Crystals of space group C2/m that contain tungsten: Debye temperature and minimum optical phonon frequency

We calculated Debye temperature and minimum optical phonon frequency for 7 crystals of space group C2/m that contain tungsten. The method was PBEsol. The program was the unnamed code. The results are listed below.

| crystal | elastic Debye temperature (K) | min. optical phonon at Γ (cm⁻¹) |
|---|---|---|
| CrWSi4 | 696.90 | 191 |
| W2MoSi6 | 654.37 | 129 |
| NbW4Mo | 393.31 | 153 |
| TaW6 | 365.91 | 121 |
| SrW2O6 | 355.90 | 111 |
| BaW2O6 | 322.67 | 81 |
| AlWSe4 | 280.51 | 55 |

- A higher Debye temperature tends to go with a higher minimum optical phonon frequency.
- Compare W2MoSi6 with NbW4Mo. The Debye temperature of W2MoSi6, 654.37 K, is higher than the 393.31 K of NbW4Mo. The minimum optical phonon frequency of W2MoSi6, 129 cm⁻¹, is lower than the 153 cm⁻¹ of NbW4Mo. This goes against the tendency.
- The Debye temperature ranges from 280.51 K for AlWSe4 to 696.90 K for CrWSi4.